Calculated mean nearest-neighbour distance and band gap for single layers

Below you will find mean nearest-neighbour distance and band gap of 14 single layers. The numbers come from PBE calculations run in GPAW 26.7.0.

```
crystal        mean nearest-neighbour distance (Å)  band gap (eV)
CdSiCl6                                     2.2984            3.7
As4SeS5                                     2.3014            2.2
Si2Ge4As3P3                                 2.3731            1.4
Ga3InS4                                     2.3923            2.0
Ta2PdS6                                     2.4197            0.0
AlGaSe2                                     2.4656            2.2
CdPt3Se4                                    2.4865            0.4
Nb2SeS3                                     2.4988            0.0
MoPBr                                       2.5193            0.2
Ge2Sn2TeSe3S4                               2.5651            0.0
Mo3Te5Se                                    2.6487            1.1
SiTe2                                       2.7256            0.0
NbCrTe4                                     2.7285            0.0
ZrSnTe4                                     2.9226            0.0
```

In most cases a larger mean nearest-neighbour distance goes along with a smaller band gap. Mo3Te5Se and Ta2PdS6 are a case where it does not hold. Mo3Te5Se has 2.6487 Å for mean nearest-neighbour distance and Ta2PdS6 has 2.4197 Å, yet the band gap of Mo3Te5Se is larger, at 1.1 eV against 0.0 eV.